This table collects calculated minimum direct gap and ionisation energy for 10 films with (11-20) faces, obtained with PBE+D3(BJ) in SIESTA. The calculations used crystal structures that had been relaxed beforehand with r2SCAN.

| crystal | crystal structure | film | minimum direct gap (eV) | ionisation energy (eV) |
|---|---|---|---|---|
| CsCd4P3(11-20) | R-3m | 10.9 Å | 0.293 | 3.693 |
| Al2AsP(11-20) | R3m | 5.9 Å | 0.338 | 5.235 |
| CaAgAs(11-20) | P6_3/mmc | 8.8 Å | 0.373 | 3.711 |
| GaAlAs2(11-20) | R3m | 6.1 Å | 0.487 | 5.109 |
| InB3Sb2P2(11-20) | R3m | 7.4 Å | 0.883 | 4.881 |
| In3AsP2(11-20) | P3m1 | 8.5 Å | 1.298 | 4.997 |
| NaBiS2(11-20) | R-3m | 12.2 Å | 1.752 | 4.572 |
| CaSb2O6(11-20) | P-31m | 10.6 Å | 1.908 | 6.932 |
| MgZnSe2(11-20) | P3m1 | 6.2 Å | 2.781 | 5.981 |
| CaClF(11-20) | P6_3/mmc | 3.9 Å | 5.474 | 7.863 |

The largest minimum direct gap belongs to CaClF(11-20), at 5.474 eV, while CsCd4P3(11-20) has the smallest, at 0.293 eV. The ionisation energy and the minimum direct gap tend to rise together: a higher ionisation energy usually goes with a larger minimum direct gap.

An exception is Al2AsP(11-20), whose ionisation energy of 5.235 eV is higher than that of NaBiS2(11-20) (4.572 eV), while its minimum direct gap, 0.338 eV, is smaller than that of NaBiS2(11-20), 1.752 eV. On average, the minimum direct gap is 0.624 eV for the 4 crystals that contain arsenic and 2.182 eV for the rest.